Calculated band gaps for crystals that contain hafnium

Below you'll find the band gaps of 9 crystals that contain hafnium. Everything was calculated in VASP 6.6.1 at the HSEsol level. Before any of this, the crystal structures were relaxed using PBE. The mean atomic mass follows directly from the chemical formula, so no calculation was needed for it.

| crystal | mean atomic mass (u) | band gap (eV) |
|---|---|---|
| Hf3SnO8 (C2/m) | 65.18 | 4.141 |
| HfSnO4 (P-4m2) | 60.20 | 3.050 |
| ZrHfO4 (Pmmn) | 55.62 | 5.774 |
| ZrHfO4 (P-4m2) | 55.62 | 5.843 |
| ZrHf2TiO8 (P-42m) | 52.01 | 5.026 |
| HfGeSn2O8 (Cm) | 51.38 | 3.492 |
| Sr2HfTiO6 (P4/mmm) | 49.76 | 3.789 |
| Zr3HfO8 (P2) | 48.35 | 5.875 |
| ZrHfTi2O8 (P1) | 41.12 | 4.458 |

The largest band gap in the table belongs to Zr3HfO8, at 5.875 eV, and the smallest to HfSnO4, at 3.050 eV. There's no obvious trend connecting mean atomic mass with band gap in these data. ZrHf2TiO8 and HfGeSn2O8 show that matching mean atomic mass doesn't mean matching band gap: 52.01 u and 51.38 u for mean atomic mass, but 5.026 eV and 3.492 eV for band gap.